### Table of minimum optical phonon frequency, density of states near the Fermi level, formation energy and band gap for crystals that contain magnesium

The minimum optical phonon frequency, density of states near the Fermi level, formation energy and band gap of 10 crystals that contain magnesium are tabulated below. I obtained them from calculations with PBE, carried out in VASP.

| crystal | min. optical phonon at Γ (cm⁻¹) | DOS within 0.2 eV of the Fermi level (states/eV per atom) | formation energy (eV/atom) | band gap (eV) |
|---|---|---|---|---|
| MgTaO3 (cubic perovskite) | -175.9 | 0.313 | -2.2449 | 0.00 |
| Mg2CdSn2S5 (I4/mmm) | 41.9 | 0.148 | -0.7703 | 0.00 |
| Mg2CuAsP (P3m1) | 109.7 | 0.342 | -0.3832 | 0.00 |
| Li2MgBi (P4/mmm) | 116.3 | 0.252 | -0.3534 | 0.00 |
| MgSiP2 (P3m1) | 77.1 | 0.153 | -0.2336 | 0.00 |
| MgZn2Ni (P4/mmm) | 123.8 | 0.404 | -0.1540 | 0.00 |
| MgSiAs2 (P3m1) | 51.7 | 0.223 | -0.1450 | 0.00 |
| MgGa2Sb2 (R-3m) | 53.1 | 0.158 | -0.1394 | 0.00 |
| LiMg (WC type) | 150.1 | 0.477 | -0.0333 | 0.00 |
| Mg3Zr (Cu3Au type) | 191.2 | 0.940 | 0.0379 | 0.00 |

No crystal in the table exceeds Mg3Zr in minimum optical phonon frequency (191.2 cm⁻¹), and none falls below MgTaO3 (-175.9 cm⁻¹). Minimum optical phonon frequency and density of states near the Fermi level broadly move together. Most crystals with a higher minimum optical phonon frequency also have a higher density of states near the Fermi level. One exception is MgSiP2: its minimum optical phonon frequency is higher than that of MgTaO3 (77.1 cm⁻¹ against -175.9 cm⁻¹), yet its density of states near the Fermi level is lower (0.153 states/eV per atom against 0.313 states/eV per atom).

I expect the PBE band gaps to be smaller than measured values, as is usual for this method. The phonon table uses negative numbers for imaginary frequencies. If the table contains one, the structure is not stable in the form shown, and I treat it accordingly.